Crystals of space group Pmm2: Young's modulus, bulk modulus and minimum optical phonon frequency from calculation

All values of Young's modulus, bulk modulus and minimum optical phonon frequency in this table come from PET-MAD-S 1.6 calculations performed with UPET on 13 crystals of space group Pmm2.

```
crystal      Young's modulus (GPa)  bulk modulus (GPa)  min. optical phonon at Γ (cm⁻¹)
Ba2Li2AsP                       58               36.63                             62.1
Zn2Cd4Te5Se                     45               42.16                             28.5
AlIn3SbAs3                      65               53.79                             49.7
Pb5C3                           51               57.15                             15.6
GaIn7As4P4                      76               61.03                             54.1
Si5Ge8Sn3                       96               65.80                             46.2
MgZr2Hf                         76               70.33                             54.7
AlGaBiN                         75               73.05                             71.7
GaAg6Sn                         62               78.38                             59.5
VWSiC                          285              219.71                            164.1
HfNb2WN4                       427              258.47                            119.3
TiTaNbN3                       532              271.39                            137.2
WMoN2                          313              310.38                             81.0
```

Moving to entries with a higher Young's modulus, one usually finds that the bulk modulus is higher as well. An exception is GaIn7As4P4: its Young's modulus (76 GPa) is higher than that of GaAg6Sn (62 GPa), yet its bulk modulus, 61.03 GPa, is lower than that of GaAg6Sn (78.38 GPa). Among these crystals, WMoN2 has the highest bulk modulus, 310.38 GPa, and Ba2Li2AsP the lowest bulk modulus, 36.63 GPa. These calculations do not establish that all of the crystals can be made, and some of them exist only on paper.